Below are 17 crystals that contain sodium with their maximum atomic spin moment and volume per atom, as calculated using VASP 6.6.1 with PBE+U. Unlike the other columns, the mean atomic mass is taken from the formula rather than calculated.

| crystal | structure | mean atomic mass (u) | max. spin moment of an atom (μB) | volume per atom (Å³) |
|---|---|---|---|---|
| NaCa3VO6 | R-3c | 26.4 | 0.0 | 12.4 |
| Na3Ca2VO6 | Fddd | 24.7 | 0.0 | 12.5 |
| NaV2CoO6 | C2/m | 28.0 | 1.0 | 12.7 |
| Na7VO6 | R3 | 22.0 | 0.0 | 12.9 |
| Na2CrNiF7 | Imma | 26.3 | 2.9 | 13.0 |
| Na2CrGe3O9 | P1 | 30.7 | 2.2 | 13.1 |
| Na2CrAgO3 | P-1 | 36.3 | 3.0 | 13.4 |
| NaCrSi3O8 | Pc | 22.1 | 2.9 | 13.7 |
| Na2V2NiF14 | C2/m | 24.9 | 1.8 | 13.8 |
| NaHf2NiF11 | C2/m | 43.2 | 1.9 | 14.3 |
| NaLa4MnO8 | Cmmm | 54.4 | 3.7 | 14.3 |
| Na4Mn3Ag2O6 | C2/c | 37.9 | 4.5 | 14.9 |
| NaTl2CoF6 | P-1 | 60.5 | 3.2 | 15.8 |
| NaCrTlO3 | Pna2_1 | 54.6 | 2.1 | 16.0 |
| K2Na3NiO4 | Pmn2_1 | 27.0 | 2.0 | 16.4 |
| RbNaNiO2 | C2/m | 39.8 | 1.6 | 17.2 |
| Na2Fe2Bi2O7 | P-3m1 | 52.9 | 4.2 | 19.0 |

Mean atomic mass and volume per atom tend to rise together here, with some exceptions. Compare NaV2CoO6 with NaCrSi3O8. The mean atomic mass of NaV2CoO6 is higher (28.0 u against 22.1 u), yet its volume per atom (12.7 Å³) is smaller than that of NaCrSi3O8 (13.7 Å³). Comparing NaHf2NiF11 with K2Na3NiO4 gives another exception. The mean atomic mass is higher for NaHf2NiF11 (43.2 u, compared with 27.0 u for K2Na3NiO4), yet the volume per atom of NaHf2NiF11 is smaller (14.3 Å³, compared with 16.4 Å³ for K2Na3NiO4).